# Calculated densities of states near the Fermi level of crystals of four elements

We calculated the densities of states near the Fermi level of 8 crystals of four elements with rSCAN, using GPAW, and the results are collected in the following table. The crystal structures had previously been relaxed with r2SCAN. The values of the mean atomic mass derive from the formula of each crystal, not from the calculations.

```
crystal            DOS within 0.2 eV of the Fermi level (states/eV per atom)  mean atomic mass (u)
Cs2KAgF6 (Fm-3m)                                                        1.05                    53
V3WSi2Ge2 (Pm)                                                          0.60                    67
Ti3WSi2Ge2 (Pm)                                                         0.48                    66
Si3Ge3SnC (P3m1)                                                        0.04                    54
Zn3TeSeS (P3m1)                                                         0.19                    72
LaTiTeO2 (P4/mmm)                                                       0.43                    69
Zr3WSi2Ge2 (Pm)                                                         0.48                    82
ZrSi3Ge3C (P3m1)                                                        0.06                    51
```

We find no systematic dependence of the density of states near the Fermi level on the mean atomic mass among these crystals.

Some of the crystals considered here exist only on paper, and calculations of this type cannot show whether all of them can be made.